**Crystals of space group C2/m that contain oxygen: formation energy, mean nearest-neighbour distance and density**

This table gives calculated values of the formation energy, mean nearest-neighbour distance and density for 7 crystals of space group C2/m that contain oxygen, obtained with TPSS in VASP 6.6.1. The mean atomic mass is not a calculated result. It follows directly from the chemical formula.

```json
[
  {"crystal": "TiRuSb2O6", "formation energy (eV/atom)": -1.385, "mean nearest-neighbour distance (Å)": 2.0060, "mean atomic mass (u)": 48.85, "density (g/cm³)": 6.350},
  {"crystal": "Cd2GeSn2O8", "formation energy (eV/atom)": -1.456, "mean nearest-neighbour distance (Å)": 2.0149, "mean atomic mass (u)": 50.99, "density (g/cm³)": 6.011},
  {"crystal": "Zn2GeSn2O8", "formation energy (eV/atom)": -1.610, "mean nearest-neighbour distance (Å)": 1.9638, "mean atomic mass (u)": 43.75, "density (g/cm³)": 5.705},
  {"crystal": "GaInO3", "formation energy (eV/atom)": -1.692, "mean nearest-neighbour distance (Å)": 1.9852, "mean atomic mass (u)": 46.51, "density (g/cm³)": 6.527},
  {"crystal": "Mg2GeSn2O8", "formation energy (eV/atom)": -2.014, "mean nearest-neighbour distance (Å)": 1.9592, "mean atomic mass (u)": 37.43, "density (g/cm³)": 4.885},
  {"crystal": "In2Si2O7", "formation energy (eV/atom)": -2.321, "mean nearest-neighbour distance (Å)": 1.7300, "mean atomic mass (u)": 36.16, "density (g/cm³)": 4.894},
  {"crystal": "AlGaO3", "formation energy (eV/atom)": -2.501, "mean nearest-neighbour distance (Å)": 1.8121, "mean atomic mass (u)": 28.94, "density (g/cm³)": 4.705}
]
```

In most of the table, where the mean atomic mass is higher, the density is higher as well. The tendency does not hold for Cd2GeSn2O8 and GaInO3. The mean atomic mass of Cd2GeSn2O8, 50.99 u, is higher than that of GaInO3, 46.51 u, but its density, 6.011 g/cm³, is lower than the 6.527 g/cm³ of GaInO3. The atoms of Cd2GeSn2O8 are heavier, yet Cd2GeSn2O8 is less dense than GaInO3. The reason is the volume per atom: 14.086 Å³ for Cd2GeSn2O8 against 11.832 Å³ for GaInO3. Density is mean atomic mass divided by volume per atom, so the extra volume more than offsets the extra mass. No crystal in the table exceeds the density of GaInO3, which is 6.527 g/cm³, and none falls below that of AlGaO3, which is 4.705 g/cm³.